## Density of states near the Fermi level, formation energy and lattice parameter a for a set of crystals of space group P-6m2 that contain fluorine

The table below lists the density of states near the Fermi level, formation energy and lattice parameter a of 7 crystals of space group P-6m2 that contain fluorine, all calculated with rev-vdW-DF2 in VASP 6.6.1.

| crystal | DOS within 0.2 eV of the Fermi level (states/eV per atom) | formation energy (eV/atom) | a (Å) |
|---|---|---|---|
| MoBiF | 0.78 | −0.322 | 3.2210 |
| WPF | 0.91 | −0.434 | 2.8289 |
| MoSbF | 0.79 | −0.444 | 3.1407 |
| Ga2SbF | 0.20 | −0.646 | 3.6410 |
| Al2SbF | 0.42 | −0.647 | 3.0634 |
| In2SbF | 0.41 | −0.683 | 3.3374 |
| NbPF | 0.43 | −1.075 | 2.9148 |

In most cases a larger lattice parameter a goes with a lower density of states near the Fermi level. MoBiF goes against this. Its lattice parameter a is larger than that of Al2SbF (3.2210 Å against 3.0634 Å), yet its density of states near the Fermi level is higher (0.78 states/eV per atom against 0.42 states/eV per atom).

Another case that does not fit is MoSbF against NbPF. Although MoSbF has the larger lattice parameter a, at 3.1407 Å rather than 2.9148 Å, its density of states near the Fermi level of 0.79 states/eV per atom is higher than the 0.43 states/eV per atom calculated for NbPF. Of the crystals in the table, Ga2SbF has the largest lattice parameter a (3.6410 Å) and WPF has the smallest lattice parameter a (2.8289 Å).